**Computed maximum zone-centre phonon frequency without LO shift and effective hole mass, crystals that contain oxygen**

The following table holds calculated maximum zone-centre phonon frequency without LO shift and effective hole mass for 8 crystals that contain oxygen. We run all calculations with PBE in VASP 6.6.1.

```
crystal	structure	max. phonon at Γ, no LO shift (cm⁻¹)	hole mass (mₑ)
ScAlO3	R3c	674	1.10
Li2NbBiO6	Amm2	843	3.28
Lu2O3	P-3m1	522	0.76
ZnTeO4	Pnma	774	2.12
MgAl2O4	R3m	752	1.96
TiSiO4	I-4	1054	1.66
CsS2O6	R-3m	733	0.82
NbVO5	Pmn2_1	974	2.36
```

Of all crystals in the table, TiSiO4 has the highest maximum zone-centre phonon frequency without LO shift (1054 cm⁻¹) and Lu2O3 the lowest (522 cm⁻¹). In most cases, a larger effective hole mass goes together with a higher maximum zone-centre phonon frequency without LO shift. The tendency does not hold for Li2NbBiO6 and TiSiO4. With 3.28 mₑ against 1.66 mₑ, Li2NbBiO6 has the larger effective hole mass, yet its maximum zone-centre phonon frequency without LO shift (843 cm⁻¹) is lower than that of TiSiO4 (1054 cm⁻¹).